**Comparing minimum direct gaps among crystals that contain oxygen**

Here we look at 14 crystals that contain oxygen. Their minimum direct gaps, as listed below, are results of calculations with RPBE, performed in Quantum ESPRESSO. These calculations start from crystal structures that had been relaxed with PBE. The mean atomic mass is included for comparison. It is fixed by the formula and is not a computed result.

```
crystal           structure  minimum direct gap (eV)  mean atomic mass (u)
CaTiO3     cubic perovskite                     2.41                  27.2
KYTi2O6                Amm2                     2.86                  32.0
ZrTiO4                 Cmmm                     2.29                  33.8
MgZnTe2O8                P2                     1.38                  39.4
Sr2ZrSnO6            P4/mbm                     2.78                  48.1
NaLiTa2O6                R3                     3.47                  48.8
W3MoO12                Pmm2                     0.44                  52.5
KAgO                 I4/mmm                     1.71                  54.3
LuNbO4                P-4m2                     2.15                  55.3
YTaO4                P2_1/c                     3.95                  55.6
YTaO4                  P2/c                     4.48                  55.6
Lu2GaInO6             P-6m2                     2.57                  63.0
RbAgO                I4/mmm                     1.56                  69.8
Ta2Pb2O7              Fd-3m                     1.72                  80.8
```

- Of the crystals in the table, YTaO4 (P2/c) has the largest minimum direct gap, 4.48 eV, and W3MoO12 has the smallest, 0.44 eV.
- The mean atomic mass does not follow the minimum direct gap in any clear way here.
- Although KAgO and Ta2Pb2O7 have almost equal minimum direct gap, 1.71 eV and 1.72 eV, their values of mean atomic mass are clearly different, 54.3 u and 80.8 u.
- It is useful to divide the table into two groups. For the 3 crystals that contain yttrium, the mean minimum direct gap is 3.76 eV. For the other crystals it is 2.04 eV.

Not every crystal in this list is known to be makeable. Calculations of this kind cannot decide that, and some of these crystals exist only on paper.